For 18 single layers, I calculated the effective electron mass and minimum direct gap with GLLB-SC in GPAW 26.7.0, and the results are in the table below. These calculations start from structures that had already been relaxed with PBE.

```json
[
  {"crystal": "CaZnH4O4", "electron mass (mₑ)": 0.6, "minimum direct gap (eV)": 7.015},
  {"crystal": "ZnCdBr4", "electron mass (mₑ)": 0.4, "minimum direct gap (eV)": 5.431},
  {"crystal": "YInS2Cl2", "electron mass (mₑ)": 0.7, "minimum direct gap (eV)": 5.019},
  {"crystal": "TeO2", "electron mass (mₑ)": 0.7, "minimum direct gap (eV)": 4.404},
  {"crystal": "YInSe2Cl2", "electron mass (mₑ)": 0.6, "minimum direct gap (eV)": 4.186},
  {"crystal": "CdHgBr4", "electron mass (mₑ)": 0.6, "minimum direct gap (eV)": 3.765},
  {"crystal": "InI", "electron mass (mₑ)": 0.3, "minimum direct gap (eV)": 3.533},
  {"crystal": "Ga2NCl", "electron mass (mₑ)": 0.3, "minimum direct gap (eV)": 3.398},
  {"crystal": "Ga6Se5S", "electron mass (mₑ)": 0.2, "minimum direct gap (eV)": 3.147},
  {"crystal": "Mg2SnSe6S", "electron mass (mₑ)": 0.6, "minimum direct gap (eV)": 2.863},
  {"crystal": "In6Se5S", "electron mass (mₑ)": 0.2, "minimum direct gap (eV)": 2.681},
  {"crystal": "HfSeS", "electron mass (mₑ)": 0.4, "minimum direct gap (eV)": 2.574},
  {"crystal": "Mg2SiSe6S", "electron mass (mₑ)": 0.4, "minimum direct gap (eV)": 2.509},
  {"crystal": "SnSeS", "electron mass (mₑ)": 0.4, "minimum direct gap (eV)": 2.218},
  {"crystal": "In2NCl", "electron mass (mₑ)": 0.2, "minimum direct gap (eV)": 1.685},
  {"crystal": "BiSbTe3", "electron mass (mₑ)": 0.1, "minimum direct gap (eV)": 1.665},
  {"crystal": "InGe2SbS5", "electron mass (mₑ)": 0.2, "minimum direct gap (eV)": 1.428},
  {"crystal": "GeSeS", "electron mass (mₑ)": 0.3, "minimum direct gap (eV)": 1.048}
]
```

- Crystals with a larger effective electron mass mostly have a larger minimum direct gap as well, though not in every case.
- SnSeS and Ga6Se5S go the other way. The effective electron mass is 0.4 mₑ for SnSeS and 0.2 mₑ for Ga6Se5S, so larger for SnSeS, but the minimum direct gap of SnSeS is smaller, 2.218 eV against 3.147 eV.
- The largest minimum direct gap belongs to CaZnH4O4 (7.015 eV), while GeSeS has the smallest (1.048 eV).